# The ionisation energy, band gap and electron affinity of films with (11-20) faces that contain sulfur

This step of the workflow collects the ionisation energy, band gap and electron affinity of 9 films with (11-20) faces that contain sulfur, each calculated with HSE06 using VASP. Before these calculations, the structures had been relaxed with a different method, r2SCAN.

| crystal | crystal structure | film | ionisation energy (eV) | band gap (eV) | electron affinity (eV) |
|---|---|---|---|---|---|
| Zn4SeS3(11-20) | P3m1 | 5.7 Å | 6.8 | 3.75 | 3.0 |
| MnZnS2(11-20) | P3m1 | 5.8 Å | 6.1 | 2.79 | 3.3 |
| MgHg2Te2S(11-20) | P3m1 | 4.5 Å | 6.0 | 2.50 | 3.5 |
| Cd4Te2SeS(11-20) | R3m | 6.6 Å | 6.0 | 2.31 | 3.7 |
| ZnHgSeS(11-20) | R3m | 6.0 Å | 6.3 | 2.30 | 4.0 |
| Pb2TeS(11-20) | R-3m | 8.7 Å | 5.0 | 1.71 | 3.3 |
| Sn2Pb3Se4S(11-20) | R3m | 8.5 Å | 4.8 | 1.48 | 3.3 |
| ZnIn4P4S(11-20) | R3m | 6.2 Å | 5.7 | 1.34 | 4.3 |
| Zr2HfS6(11-20) | P-3m1 | 4.7 Å | 5.7 | 1.18 | 4.5 |

Of the crystals in the table, Zn4SeS3(11-20) has the highest ionisation energy, at 6.8 eV, and Sn2Pb3Se4S(11-20) has the lowest, at 4.8 eV. The ionisation energy mostly follows the band gap, so that a larger band gap tends to come with a higher ionisation energy. One exception is MgHg2Te2S(11-20) compared with ZnHgSeS(11-20): its band gap is larger, 2.50 eV against 2.30 eV, but its ionisation energy of 6.0 eV is lower than the 6.3 eV of ZnHgSeS(11-20). Sn2Pb3Se4S(11-20) and Zr2HfS6(11-20) also depart from the tendency: the band gap is larger for Sn2Pb3Se4S(11-20) (1.48 eV) than for Zr2HfS6(11-20) (1.18 eV), whereas the ionisation energy is lower for Sn2Pb3Se4S(11-20) (4.8 eV) than for Zr2HfS6(11-20) (5.7 eV). Among the crystals, 4 contain zinc. Their mean ionisation energy is 6.2 eV, compared with 5.5 eV for the remaining ones.